# Calculated effective hole mass, minimum direct gap, energy above the bulk and effective electron mass of single layers that contain selenium

Effective hole mass, minimum direct gap, energy above the bulk and effective electron mass, calculated with rev-vdW-DF2 in Quantum ESPRESSO 7.5, for 6 single layers that contain selenium. Values are below.

| crystal | hole mass (mₑ) | minimum direct gap (eV) | energy above the bulk (J/m²) | electron mass (mₑ) |
|---|---|---|---|---|
| HfPtSe2S2 | 0.32 | 0.9 | 0.343 | 0.4 |
| Sb4Se3S3 | 0.34 | 1.1 | 0.497 | 0.2 |
| AgBiP2Se6 | 0.94 | 1.5 | 0.283 | 0.2 |
| MoSe2 | 0.66 | 1.5 | 0.355 | 0.6 |
| CdPSe3 | 0.52 | 1.6 | 0.275 | 0.2 |
| AlIn2Se3 | 2.95 | 2.0 | 0.248 | 0.2 |

- Minimum direct gap and effective hole mass tend to rise together here. There are exceptions.
- Compare CdPSe3 and AgBiP2Se6. CdPSe3 has the larger minimum direct gap, 1.6 eV against 1.5 eV. But its effective hole mass is smaller, 0.52 mₑ against 0.94 mₑ.
- Largest value of minimum direct gap is for AlIn2Se3 (2.0 eV). Smallest is for HfPtSe2S2 (0.9 eV).